# Change in volume per atom and distance to the site's neighbours of rhodium-doped crystals

We calculated change in volume per atom and distance to the site's neighbours for 8 rhodium-doped crystals. All values come from r2SCAN calculations carried out in the unnamed code.

| crystal | crystal structure | defect | change in volume (%) | mean distance to neighbours (Å) |
|---|---|---|---|---|
| Ni | fcc | Rh-doped, cell of 27 atoms | 1.514 | 2.49 |
| CoSi2 | fluorite | Rh-doped, cell of 24 atoms | 1.130 | 2.33 |
| Cu2O | Pn-3m | Rh-doped, cell of 24 atoms | 0.487 | 2.04 |
| HfN | rock salt | Rh-doped, cell of 32 atoms | 0.242 | 2.35 |
| Mo | bcc | Rh-doped, cell of 32 atoms | -0.372 | 2.77 |
| HfO2 | P2_1/c | Rh-doped, cell of 24 atoms | -0.491 | 2.15 |
| CaF2 | fluorite | Rh-doped, cell of 24 atoms | -0.855 | 2.33 |
| Nb | bcc | Rh-doped, cell of 32 atoms | -1.103 | 2.82 |

The change in volume per atom ranges from -1.103 % for Rh-doped Nb to 1.514 % for Rh-doped Ni. Knowing the distance to the site's neighbours of a crystal in this set says little about its change in volume per atom. With distances to the site's neighbours of 2.35 Å and 2.33 Å, Rh-doped HfN and Rh-doped CaF2 are almost alike in this respect, but the change in volume per atom is 0.242 % for Rh-doped HfN and -0.855 % for Rh-doped CaF2.